# Crystals of space group Imm2 compared by density and Debye temperature

Here are 11 crystals of space group Imm2 with their density and Debye temperature. The values come from PBEsol calculations run in the unnamed plane-wave code.

| crystal | density (g/cm³) | elastic Debye temperature (K) |
|---|---|---|
| HfSiGeSnO8 | 7.0 | 619.38 |
| ScGa2InO6 | 5.8 | 544.11 |
| Zn4CdTeSe4 | 5.5 | 238.16 |
| In5As2P3 | 5.1 | 269.31 |
| Al2GaB2As5 | 4.6 | 431.60 |
| SiGeSnPbO8 | 7.1 | 541.48 |
| GaIn2Bi3 | 7.2 | 149.23 |
| W4Si7Ge | 10.3 | 597.71 |
| HfTaMoC3 | 12.3 | 605.20 |
| HfAu7Pt | 18.9 | 150.05 |
| Mg2Zn2CdO5 | 4.9 | 382.51 |

- The Debye temperature and the density don't appear to be related in any obvious way here.
- The highest density here belongs to HfAu7Pt, at 18.9 g/cm³. The lowest density belongs to Al2GaB2As5, at 4.6 g/cm³.
- The mean density is 12.7 g/cm³ among the 3 crystals that contain hafnium and 6.3 g/cm³ among the remaining ones.